Calculated volume per atom, minimum optical phonon frequency and minimum direct gap are given below for 11 crystals of space group P-6m2. All values were obtained with rev-vdW-DF2 using CP2K 2026.2.

| crystal | volume per atom (Å³) | min. optical phonon at Γ (cm⁻¹) | minimum direct gap (eV) |
|---|---|---|---|
| BaLiP | 25.199 | 113.3 | 0.621 |
| BN | 8.900 | 103.1 | 4.431 |
| BaLiAs | 27.144 | 82.3 | 0.519 |
| BaLiSb | 32.045 | 77.2 | 0.608 |
| BaLiBi | 34.063 | 65.2 | 0.348 |
| Ca3Te2Se | 30.363 | 59.1 | 2.519 |
| Ba3Te2Se | 41.377 | 43.2 | 2.044 |
| Al2SeS | 23.487 | 27.0 | 2.135 |
| Ba2TlPCl2 | 35.169 | 23.9 | 0.495 |
| WTeSe | 23.667 | 12.2 | 0.502 |
| SiSnC2 | 17.645 | −149.5 | 0.626 |

The minimum optical phonon frequency ranges from −149.5 cm⁻¹ for SiSnC2 to 113.3 cm⁻¹ for BaLiP. The minimum direct gap and the minimum optical phonon frequency do not appear to be related in any consistent way here.

Although the minimum direct gap is nearly equal for BaLiP and SiSnC2 (0.621 eV against 0.626 eV), their minimum optical phonon frequency differs markedly: 113.3 cm⁻¹ against −149.5 cm⁻¹. Moving one element down its group gives the series BaLiP 113.3 cm⁻¹, BaLiAs 82.3 cm⁻¹, BaLiSb 77.2 cm⁻¹, BaLiBi 65.2 cm⁻¹. The minimum optical phonon frequency goes down at each step.

Where a phonon frequency is shown with a minus sign, it is imaginary, and the structure cannot be regarded as stable in this form.